Surface energy and mean nearest-neighbour distance for a set of films with (001) faces

The table lists the surface energy and mean nearest-neighbour distance of 12 films with (001) faces. All values were calculated with LDA in GPAW 26.7.0.

| crystal | crystal structure | film | surface energy (J/m²) | mean nearest-neighbour distance (Å) |
|---|---|---|---|---|
| CoB(001) | Pnma | 3.9 Å | 3.696 | 1.85 |
| RhRu2(001) | C2/c | 4.2 Å | 2.900 | 2.49 |
| Be3Cu(001) | C2/m | 12.8 Å | 2.438 | 2.17 |
| TiVSi4(001) | P2/c | 8.7 Å | 2.301 | 2.43 |
| TiSi2(001) | Cmcm | 5.3 Å | 2.031 | 2.46 |
| RuGe(001) | P2_13 | 12.0 Å | 2.013 | 2.43 |
| Al5Co2(001) | C2/m | 11.9 Å | 1.376 | 2.40 |
| LiZn(001) | Fd-3m | 4.5 Å | 1.006 | 2.62 |
| SrS(001) | rock salt | 11.8 Å | 0.511 | 2.92 |
| CdS(001) | rock salt | 13.5 Å | 0.484 | 2.63 |
| SnSe(001) | rock salt | 17.8 Å | 0.302 | 2.79 |
| RbF(001) | rock salt | 16.4 Å | 0.232 | 2.71 |

At one end of the mean nearest-neighbour distance column stands SrS(001) with 2.92 Å. At the other end stands CoB(001) with 1.85 Å. Crystals with a higher surface energy tend to have a smaller mean nearest-neighbour distance. Not every crystal fits. RhRu2(001) has the higher surface energy (2.900 J/m², against 1.376 J/m² for Al5Co2(001)) but the larger mean nearest-neighbour distance (2.49 Å, against 2.40 Å).